Band gap, lattice parameter a, formation energy and effective electron mass of crystals of space group Pm-3m that contain hydrogen: calculated values

Scope: 6 crystals of space group Pm-3m that contain hydrogen. Quantities: band gap, lattice parameter a, formation energy and effective electron mass. Method: PBE, run in SIESTA 5.4.2.

| crystal | band gap (eV) | a (Å) | formation energy (eV/atom) | electron mass (mₑ) |
|---|---|---|---|---|
| Na4H3F | 3.8 | 4.80 | -0.904 | 0.460 |
| Na3LiH4 | 3.5 | 4.69 | -0.268 | 0.648 |
| NaLi3H4 | 3.5 | 4.29 | -0.357 | 0.384 |
| K4HBr3 | 3.3 | 6.58 | -1.540 | 0.828 |
| K4H3Br | 3.3 | 6.17 | -0.666 | 0.504 |
| RbK3H4 | 3.1 | 5.81 | -0.312 | 0.481 |

The extremes of lattice parameter a are 6.58 Å for K4HBr3 and 4.29 Å for NaLi3H4. The effective electron mass and the lattice parameter a tend to rise together. Where the effective electron mass is larger, the lattice parameter a is mostly larger. Na3LiH4 departs from the tendency relative to RbK3H4: a larger effective electron mass (0.648 mₑ against 0.481 mₑ) with a smaller lattice parameter a (4.69 Å against 5.81 Å). For the 3 crystals that contain potassium, the mean lattice parameter a is 6.19 Å, compared with 4.59 Å for the others.